### A table of crystals of space group Amm2 with their minimum direct gaps

Calculations with HSE06 in VASP 6.6.1 give the minimum direct gaps for the 9 crystals of space group Amm2 in the table below. The crystal structures used here had been relaxed beforehand with LDA. The mean atomic mass column is read off the formula of each crystal and was not calculated.

\begin{tabular}{lrr}
\hline
crystal & mean atomic mass (u) & minimum direct gap (eV) \\
\hline
Ga4AsP3 & 55.84 & 2.1 \\
ZrTiPb2O6 & 64.95 & 3.3 \\
SnPbO3 & 74.78 & 4.6 \\
Sr2HfTiO6 & 49.76 & 4.4 \\
Ba2ZrTiO6 & 50.97 & 4.6 \\
Sr2ZrTiO6 & 41.03 & 4.6 \\
Sr2HfPbO6 & 65.69 & 3.0 \\
Ga4SbP3 & 61.70 & 1.0 \\
RbNa5S6 & 32.73 & 2.9 \\
\hline
\end{tabular}

The 6 crystals that contain oxygen have a mean minimum direct gap of 4.1 eV, the others one of 2.0 eV. Knowing the mean atomic mass of a crystal in this table tells us little about its minimum direct gap.